### Computed band gaps for crystals that contain scandium

The following 11 crystals that contain scandium are shown with band gaps. The calculations used PW91 and were run in GPAW 26.7.0. The structures were relaxed with PBEsol before these calculations. The mean atomic mass is fixed by the formula. It is not an output of the calculations.

| crystal | structure | band gap (eV) | mean atomic mass (u) |
|---|---|---|---|
| LaScO3 | Pnma | 4.0 | 46.37 |
| ScAlN2 | P3m1 | 3.1 | 24.99 |
| Sc2AsPO8 | I-4m2 | 4.0 | 26.98 |
| ScFeGe | P-62m | 0.0 | 57.81 |
| ScZn4 | I4/mmm | 0.0 | 61.30 |
| ScTaFe2 | Heusler | 0.0 | 84.40 |
| YSc2In3N6 | Cm | 1.1 | 50.61 |
| LaScO3 | P3m1 | 3.6 | 46.37 |
| Sc3AlO6 | Cm | 4.2 | 25.78 |
| ScTaSn2 | Pmn2_1 | 0.0 | 115.83 |
| ScPO4 | I4_1/amd | 4.5 | 23.32 |

Of these crystals, 5 contain oxygen. Their mean band gap is 4.1 eV, against 0.7 eV for the others. In general, the larger the band gap, the lower the mean atomic mass. An exception is LaScO3 (Pnma). It has a larger band gap than ScAlN2 (4.0 eV and 3.1 eV), yet a higher mean atomic mass (46.37 u and 24.99 u).